### Computed electron affinity, band gap and ionisation energy, films with (11-20) faces

I ran HSE06@PBE calculations in GPAW for 19 films with (11-20) faces and collected their electron affinity, band gap and ionisation energy in the table below. Structure relaxation was done earlier, with PBE.

| crystal | crystal structure | film | electron affinity (eV) | band gap (eV) | ionisation energy (eV) |
|---|---|---|---|---|---|
| InAlN2(11-20) | R3m | 8.3 Å | 4.2 | 1.735 | 5.9 |
| Al2InN3(11-20) | P3m1 | 6.5 Å | 3.9 | 2.250 | 6.2 |
| LiGaAsI(11-20) | R3m | 10.4 Å | 3.8 | 1.701 | 5.5 |
| ZnCdSeS(11-20) | P3m1 | 6.1 Å | 3.7 | 2.848 | 6.6 |
| Al2InSb3(11-20) | P3m1 | 9.0 Å | 3.7 | 1.356 | 5.1 |
| GaInP2(11-20) | R3m | 8.1 Å | 3.7 | 2.041 | 5.7 |
| AlGaSbP(11-20) | – | 8 Å, Sb at the surface | 3.6 | 1.739 | 5.4 |
| Ga2CS(11-20) | R3m | 3.5 Å | 3.6 | 2.336 | 6.0 |
| AlGaSbAs(11-20) | R3m | 4.2 Å | 3.5 | 2.065 | 5.5 |
| ZnS(11-20) | P6_3mc | 9.6 Å | 3.4 | 3.595 | 7.0 |
| CdPbTeS(11-20) | R3m | 8.5 Å | 3.3 | 2.409 | 5.7 |
| Si5Sn(11-20) | P3m1 | 8.0 Å, H-capped | 3.3 | 1.796 | 5.1 |
| MgCdTe2(11-20) | P3m1 | 4.6 Å | 3.0 | 3.249 | 6.3 |
| BeTe(11-20) | wurtzite | 8.0 Å | 2.8 | 3.171 | 5.9 |
| SrHfCO(11-20) | R3m | 5.2 Å | 2.3 | 0.946 | 3.2 |
| AlBN2(11-20) | – | 9 Å, N at the surface | 2.2 | 3.822 | 6.0 |
| Ca2NCl(11-20) | P-3m1 | 5.4 Å | 2.0 | 1.295 | 3.3 |
| K2PdC2(11-20) | P-3m1 | 7.8 Å | 2.0 | 1.880 | 3.9 |
| RbClO3(11-20) | R3m | 12.1 Å | 0.8 | 6.625 | 7.5 |

As a rule in this table, a higher ionisation energy goes together with a larger band gap. I note InAlN2(11-20) against AlGaSbAs(11-20) as an exception: the ionisation energy is 5.9 eV vs. 5.5 eV, so the ionisation energy of InAlN2(11-20) is higher, while its band gap, 1.735 eV, is smaller than the 2.065 eV I get for AlGaSbAs(11-20). Likewise, LiGaAsI(11-20) does not follow the trend when set against K2PdC2(11-20): with 5.5 eV its ionisation energy is higher than the 3.9 eV of K2PdC2(11-20), and still its band gap is smaller (1.701 eV vs. 1.880 eV). The band gap ranges from 0.946 eV for SrHfCO(11-20) to 6.625 eV for RbClO3(11-20).